# Results for the ionisation energy and electron affinity of single layers that contain selenium

The table lists the ionisation energy and electron affinity of 17 single layers that contain selenium, calculated with PBEsol in GPAW.

| crystal | ionisation energy (eV) | electron affinity (eV) |
|---|---|---|
| Pb4TeSe3 | 4.4 | 3.5 |
| LiSbTeSe | 4.5 | 4.3 |
| Sc2Te2Se | 5.2 | 5.0 |
| Al7GaTe4Se4 | 5.2 | 3.8 |
| Hf4TiSe10 | 5.3 | 5.3 |
| GeBiSbSe4 | 5.4 | 4.8 |
| ScInSb4Se8Br2 | 5.5 | 4.3 |
| Bi4Sb2Se9 | 5.6 | 5.0 |
| Zr2Hf2Se5S3 | 5.7 | 5.2 |
| Bi5SbSe9 | 5.7 | 5.1 |
| Zr3TeSeS4 | 5.7 | 5.2 |
| SrPSe3 | 5.8 | 3.7 |
| ZrHf2Se2S4 | 5.9 | 5.2 |
| ZrHfSeS3 | 6.0 | 5.3 |
| ZrHf2SeS5 | 6.0 | 5.2 |
| Sn2SeS3 | 6.2 | 5.3 |
| HfSn3Se3S5 | 6.2 | 5.8 |

The mean ionisation energy was 5.0 eV among the 5 crystals that contain tellurium and 5.8 eV among the others. The electron affinity tended to rise with the ionisation energy. The tendency did not hold for SrPSe3 compared with Hf4TiSe10: with a higher ionisation energy (5.8 eV against 5.3 eV), SrPSe3 had a smaller electron affinity, 3.7 eV against 5.3 eV.